Calculated work function, mean nearest-neighbour distance and surface energy of films with (001) faces

The following table lists 11 films with (001) faces together with their work function, mean nearest-neighbour distance and surface energy, values that were obtained from PBE calculations carried out in GPAW.

\begin{tabular}{lrrrrr}
\hline
crystal & crystal structure & film & work function (eV) & mean nearest-neighbour distance (Å) & surface energy (J/m²) \\
\hline
CuP2(001) & P2\_1/c & 10.5 Å & 5.249 & 2.2306 & 1.13 \\
IrO2(001) & rutile & 4.8 Å & 4.807 & 1.9123 & 2.56 \\
YAs(001) & rock salt & 8.7 Å & 3.744 & 2.8622 & 0.66 \\
TaC(001) & rock salt & 9.0 Å & 3.478 & 2.1428 & 1.60 \\
In(001) & fcc & 12.0 Å & 3.943 & 3.3713 & 0.33 \\
PdWSi(001) & Pnma & 7.5 Å & 4.588 & 2.4710 & 1.72 \\
Ti2MoSi6(001) & C222 & 6.5 Å & 3.704 & 2.5740 & 1.93 \\
InTe(001) & rock salt & 12.6 Å & 4.450 & 3.0763 & 0.15 \\
MgZn(001) & C2/m & 13.8 Å & 3.692 & 2.7724 & 0.73 \\
BaZn2(001) & Imma & 10.2 Å & 2.732 & 2.8562 & 0.56 \\
W2MoSi6(001) & C222 & 13.3 Å & 4.268 & 2.5126 & 1.98 \\
\hline
\end{tabular}

- Of all the crystals listed, IrO2(001) shows the highest surface energy (2.56 J/m²), while the lowest surface energy belongs to InTe(001) (0.15 J/m²).
- Looking across the table, the mean nearest-neighbour distance is mostly smaller where the surface energy is higher, even if this does not hold for every pair of crystals.
- An exception can be seen in Ti2MoSi6(001) compared with CuP2(001), since Ti2MoSi6(001) has a higher surface energy (1.93 J/m² as opposed to 1.13 J/m²) but a larger mean nearest-neighbour distance (2.5740 Å as opposed to 2.2306 Å).
- Taken as a group, the 3 crystals that contain silicon show a mean surface energy of 1.88 J/m², compared with 0.96 J/m² for the others.